We look at the density of states near the Fermi level and Fermi velocity of 9 crystals of space group I4/mmm. The numbers are calculated, not measured. The method is LDA (VWN), and the program is FLEUR MaX-R8.1. Before these calculations, all structures had been relaxed with PBE. The mean atomic mass follows from the formula, not from the calculations.

```
crystal  DOS within 0.2 eV of the Fermi level (states/eV per atom)  mean Fermi velocity (×10⁵ m/s)  mean atomic mass (u)
Au2Pt                                                         0.46                             7.6                196.34
Ag2Pt                                                         0.44                             7.9                136.94
WGe2                                                          0.32                             4.6                109.70
Cu2Pt                                                         0.39                             7.6                107.39
Ni2Pt                                                         1.74                             2.7                104.16
Zr2Ag                                                         0.64                             4.1                 96.77
Fe2Ni                                                         0.86                             3.4                 56.79
Cr2Al                                                         0.89                             2.6                 43.66
TiH2                                                          0.43                             2.2                 16.63
```

The highest Fermi velocity in the table is that of Ag2Pt. The lowest is that of TiH2. The Fermi velocity and the mean atomic mass tend to go together. A higher Fermi velocity mostly comes with a higher mean atomic mass. One exception is Ag2Pt against Au2Pt. Ag2Pt has the higher Fermi velocity (7.9 ×10⁵ m/s against 7.6 ×10⁵ m/s). Yet its mean atomic mass is lower: 136.94 u against 196.34 u. Split the table into two groups. The 4 crystals that contain platinum average 6.5 ×10⁵ m/s in Fermi velocity. The rest average 3.4 ×10⁵ m/s.